**Crystals that contain zirconium: minimum optical phonon frequency and elastic constant C12**

Calculations with PET-OMAD-S in UPET 0.3.1 gave the minimum optical phonon frequency and elastic constant C12 shown here. The table contains 6 crystals that contain zirconium. The column with the mean atomic mass comes from the formula alone.

```
crystal    structure  min. optical phonon at Γ (cm⁻¹)  mean atomic mass (u)  C12 (GPa)
Lu3ZrSe4       Pm-3m                           -83.65                   117       21.9
ZrHf2CN2        P3m1                           101.81                    81      129.6
ZrTaNb2N4      P-6m2                           104.74                    64      179.8
Zr2Ti2CN3        R3m                           124.86                    42      130.5
ZrV2N3        I4/mmm                            76.85                    39      249.8
SrZrB4C4        P4/m                           142.13                    27      186.2
```

The mean atomic mass mostly falls as the elastic constant C12 rises. Crystals with a higher elastic constant C12 usually show a lower mean atomic mass. Against the trend, the mean atomic mass of ZrTaNb2N4 is higher than that of Zr2Ti2CN3, at 64 u against 42 u. This holds although the elastic constant C12 of ZrTaNb2N4 is higher, at 179.8 GPa against 130.5 GPa. The largest value of the elastic constant C12 is 249.8 GPa, for ZrV2N3. The smallest is 21.9 GPa, for Lu3ZrSe4.

Negative entries in the phonon table denote imaginary frequencies. An imaginary frequency shows that the structure is not stable in this form.